## Computed volume per atom, formation energy and maximum atomic spin moment of selected crystals of three elements

We calculated the volume per atom, formation energy and maximum atomic spin moment of 10 crystals of three elements with PBE+U, using VASP. The table shows the results. The column for mean atomic mass follows from the formula of each crystal and does not depend on the calculations.

\begin{tabular}{lrrrrr}
\hline
crystal & structure & volume per atom (Å³) & mean atomic mass (u) & formation energy (eV/atom) & max. spin moment of an atom (μB) \\
\hline
Zn3Co2O5 & P-1 & 10.1 & 39.40 & -1.474 & 2.69 \\
Fe3NiO6 & Pc & 10.3 & 32.22 & -1.502 & 4.22 \\
ZrVO4 & Pnna & 10.7 & 34.36 & -3.168 & 1.02 \\
Ni3PO7 & R3m & 11.7 & 29.00 & -1.399 & 1.92 \\
Ca2V2O7 & P-1 & 13.8 & 26.73 & -2.921 & 0.00 \\
V2Cd3O8 & Pmc2\_1 & 14.8 & 43.62 & -1.953 & 0.00 \\
K2Ni2O3 & P4\_32\_12 & 15.2 & 34.80 & -1.161 & 1.73 \\
Gd6Cu16Ge7 & Fm-3m & 16.4 & 85.13 & -0.335 & 6.95 \\
Eu3Pt7C2 & R-3m & 17.4 & 153.79 & -0.349 & 6.74 \\
EuAu4Pb6 & I-42m & 29.8 & 198.46 & -0.157 & 6.75 \\
\hline
\end{tabular}

The formation energy and the maximum atomic spin moment tend to rise together: a higher formation energy usually goes with a larger maximum atomic spin moment. An exception is K2Ni2O3, whose formation energy of -1.161 eV/atom is higher than that of Fe3NiO6 (-1.502 eV/atom), while its maximum atomic spin moment, 1.73 μB, is smaller than that of Fe3NiO6, 4.22 μB.